## Crystals that contain tin: mean nearest-neighbour distance, formation energy and density

We calculated the mean nearest-neighbour distance, formation energy and density of 17 crystals that contain tin. The method was PBEsol, and the runs were done in GPAW.

| crystal | mean nearest-neighbour distance (Å) | formation energy (eV/atom) | density (g/cm³) |
|---|---|---|---|
| TiSn3O8 (R-3) | 2.02 | -1.980 | 6.9 |
| SnSiO3 (R3m) | 1.92 | -1.846 | 6.4 |
| MnSnO3 (R3c) | 2.06 | -1.514 | 6.3 |
| SnCO4 (P2_1) | 1.58 | -1.297 | 4.8 |
| Zr2SnC (P6_3/mmc) | 2.49 | -0.905 | 7.4 |
| HfSn2Pb3S9 (Cmmm) | 2.57 | -0.443 | 5.9 |
| Sn4Te2SeS (P2/m) | 2.97 | -0.354 | 6.3 |
| GeSnSeS (Cm) | 2.61 | -0.333 | 5.4 |
| Ge3Sn2Se5 (C2/m) | 2.79 | -0.316 | 6.0 |
| Cu2HgSnSe4 (I-4) | 2.45 | -0.262 | 6.5 |
| Ge3Sn2Te3Se2 (Cm) | 2.77 | -0.206 | 6.2 |
| CdAu3Sn (P3m1) | 2.77 | -0.145 | 13.2 |
| In4Ni3Sn (P4mm) | 2.75 | -0.101 | 8.9 |
| Nb6SnPb (Pm-3) | 2.67 | -0.094 | 10.0 |
| Si3Sn6Pb (Cm) | 2.58 | 0.135 | 5.5 |
| Si5Sn3 (Pmm2) | 2.47 | 0.135 | 4.1 |
| Ge7Sn3C2 (Cm) | 2.26 | 0.430 | 6.0 |

Does the density follow the mean nearest-neighbour distance? In this table, not in any clear way. In the table, CdAu3Sn has the highest density. That value is 13.2 g/cm³. At the other end sits Si5Sn3, with 4.1 g/cm³. Compare Ge3Sn2Se5 and CdAu3Sn. Their mean nearest-neighbour distance is nearly the same, 2.79 Å and 2.77 Å. Their density is clearly different, 6.0 g/cm³ and 13.2 g/cm³.